## Maximum zone-centre phonon frequency without LO shift and transverse speed of sound of crystals of two elements

The following values of maximum zone-centre phonon frequency without LO shift and transverse speed of sound were obtained by calculation for 9 crystals of two elements. All calculations used PET-OMat-S as implemented in UPET 0.3.1.

| crystal | structure | max. phonon at Γ, no LO shift (cm⁻¹) | transverse speed of sound (km/s) |
|---|---|---|---|
| CoSi | P2_13 | 427.1 | 4.178 |
| Ta7Ni6 | R-3m | 336.2 | 2.491 |
| Al3Ga | Cmmm | 310.9 | 2.046 |
| Ir2P | antifluorite | 303.2 | 2.223 |
| Co3Cu | R-3m | 268.9 | 2.999 |
| VCo2 | CdI2 type | 254.7 | 1.942 |
| PtW | P4/nmm | 197.2 | 2.070 |
| Zn3In2 | R-3m | 188.2 | 1.405 |
| AgAu4 | R-3m | 147.3 | 0.802 |

A higher transverse speed of sound mostly goes together with a higher maximum zone-centre phonon frequency without LO shift in this table. One departure from this concerns Co3Cu and Al3Ga. Although the transverse speed of sound of Co3Cu is higher, at 2.999 km/s against 2.046 km/s, its maximum zone-centre phonon frequency without LO shift is lower, at 268.9 cm⁻¹ against 310.9 cm⁻¹. With a transverse speed of sound of 2.046 km/s, Al3Ga is close to PtW (2.070 km/s). The maximum zone-centre phonon frequency without LO shift of the two is nonetheless quite different, 310.9 cm⁻¹ for Al3Ga and 197.2 cm⁻¹ for PtW.